### Net spin moment per atom and band gap on the k-point mesh in crystals that contain strontium, calculated values

Values of net spin moment per atom and band gap on the k-point mesh for 10 crystals that contain strontium. They were calculated in VASP 6.6.1 with PBE+U. Gaps under 0.1 eV are given as zero.

| crystal | structure | net moment per atom (μB) | gap on the k-point mesh (eV) |
|---|---|---|---|
| Sr2LiMn3O6 | Fmmm | 0.83 | 0.2 |
| Sr4Fe3F14 | P-62m | 0.57 | 3.5 |
| SrGd2Si2Se8 | Cc | 0.00 | 2.1 |
| Sr3V2ReO9 | C2 | 0.00 | 0.0 |
| Sr4Y2Ni2O9 | Fmmm | 0.00 | 2.1 |
| Sr4ZrMn3O12 | Cmmm | 0.18 | 0.0 |
| Sr5Fe2WO10 | I4/mmm | 0.00 | 0.0 |
| BaSr2Mn2O7 | I4/mmm | 0.56 | 0.0 |
| Sr3V2ZnO9 | P-3m1 | 0.00 | 1.5 |
| Sr5V3Fe2O14 | P-3m1 | 0.38 | 1.6 |

In this table, net spin moment per atom and band gap on the k-point mesh show no clear relation. Sr4Fe3F14 and BaSr2Mn2O7 have nearly the same net spin moment per atom, 0.57 μB and 0.56 μB. Their band gap on the k-point mesh differs clearly: 3.5 eV for Sr4Fe3F14, 0.0 eV for BaSr2Mn2O7. The mean net spin moment per atom is 0.52 μB over the 3 crystals that contain manganese. Over the others it is 0.14 μB.

Not every crystal here is known to be makeable. Some are only hypothetical.